**Calculated change in volume per atom and maximum gap near the Fermi level of lithium-doped crystals**

The change in volume per atom and maximum gap near the Fermi level of 12 lithium-doped crystals were calculated with PBEsol by means of Quantum ESPRESSO 7.5. The values are reported in the table below.

| crystal | crystal structure | defect | change in volume (%) | max. gap near the Fermi level (eV) |
|---|---|---|---|---|
| Cs2MgZnF6 | Fm-3m | Li-doped, cell of 40 atoms | 0.8 | 5.70 |
| Mg3ZnO4 | Pm-3m | Li-doped, cell of 32 atoms | -1.2 | 3.28 |
| MgO2 | R-3m | Li-doped, cell of 24 atoms | -0.8 | 2.61 |
| MgZnO2 | P4/mmm | Li-doped, −1.5% biaxial strain in the (001) plane, cell of 32 atoms | -0.9 | 2.22 |
| C | diamond | Li-doped, cell of 54 atoms | 1.6 | 1.99 |
| InGaZnO4 | R3m | Li-doped, cell of 28 atoms | -0.6 | 1.67 |
| CdS | wurtzite | Li-doped, cell of 36 atoms | -1.3 | 1.23 |
| Zn2Cd2SeS3 | P3m1 | Li-doped, cell of 32 atoms | -0.4 | 1.15 |
| Cu2GeO4 | I4_1/amd | Li-doped, cell of 28 atoms | -2.6 | 0.66 |
| Cd3Se2S | P3m1 | Li-doped, cell of 36 atoms | -1.4 | 0.59 |
| Cd5Te4Se | R3m | Li-doped, cell of 30 atoms | -1.3 | 0.47 |
| Zn2HgTe2Se | I-4m2 | Li-doped, cell of 30 atoms | -1.9 | 0.45 |

Of all entries, the change in volume per atom of Li-doped C is the largest, with 1.6 %. The change in volume per atom of Li-doped Cu2GeO4 is the smallest, with -2.6 %. A tendency is seen for the maximum gap near the Fermi level to increase with the change in volume per atom: crystals with a larger change in volume per atom mostly show a larger maximum gap near the Fermi level. The tendency does not hold for Li-doped Zn2Cd2SeS3 and Li-doped Mg3ZnO4. Here Li-doped Zn2Cd2SeS3 has the larger change in volume per atom (-0.4 %, against -1.2 % for Li-doped Mg3ZnO4), but its maximum gap near the Fermi level, 1.15 eV, is smaller than the 3.28 eV found for Li-doped Mg3ZnO4. Li-doped C and Li-doped MgO2 constitute a further case in which the tendency is not obeyed. Despite the larger change in volume per atom of Li-doped C (1.6 %, as against -0.8 %), the maximum gap near the Fermi level calculated for Li-doped C, 1.99 eV, is smaller than the 2.61 eV of Li-doped MgO2.